### Surface energy, ionisation energy and band gap computed for films that contain oxygen

The table lists the surface energy, ionisation energy and band gap of 10 films that contain oxygen. All values were calculated with r2SCAN+D3(BJ)-ATM in the unnamed plane-wave code.

```
crystal          crystal structure    film  surface energy (J/m²)  ionisation energy (eV)  band gap (eV)
MoO2(111)                 fluorite   8.5 Å                  1.432                   5.311            1.1
TaNO(010)                   P2_1/c  10.1 Å                  3.619                   3.174            0.9
CuScO2(11-20)                 R-3m   9.6 Å                  1.348                   4.257            2.6
La2O3(0001)                  P-3m1   6.2 Å                  0.930                   5.802            4.4
SrCa4O5(010)                  C2/m   6.8 Å                  1.662                   3.656            2.6
ScIn2Cu3O6(010)               C2/m   9.8 Å                  1.196                   4.344            0.9
ThSiO4(110)               I4_1/amd   7.6 Å                  1.380                   7.235            4.6
SrTiO3(100)                 I4/mcm   8.3 Å                  1.414                   6.431            2.8
KSrCO3F(11-20)               P-6m2   7.8 Å                  0.589                   5.684            4.2
TiO2(101)                 I4_1/amd   7.0 Å                  0.744                   7.976            3.2
```

The ionisation energy ranges from 3.174 eV for TaNO(010) to 7.976 eV for TiO2(101). In most cases, a larger band gap goes with a higher ionisation energy. One exception concerns La2O3(0001) and TiO2(101). Of the two, La2O3(0001) has the larger band gap, at 4.4 eV compared with 3.2 eV. Its ionisation energy of 5.802 eV is nevertheless lower than the 7.976 eV found for TiO2(101). The comparison of SrCa4O5(010) with ScIn2Cu3O6(010) gives a further counterexample. Although SrCa4O5(010) has a larger band gap than ScIn2Cu3O6(010) (2.6 eV against 0.9 eV), its ionisation energy is lower (3.656 eV against 4.344 eV).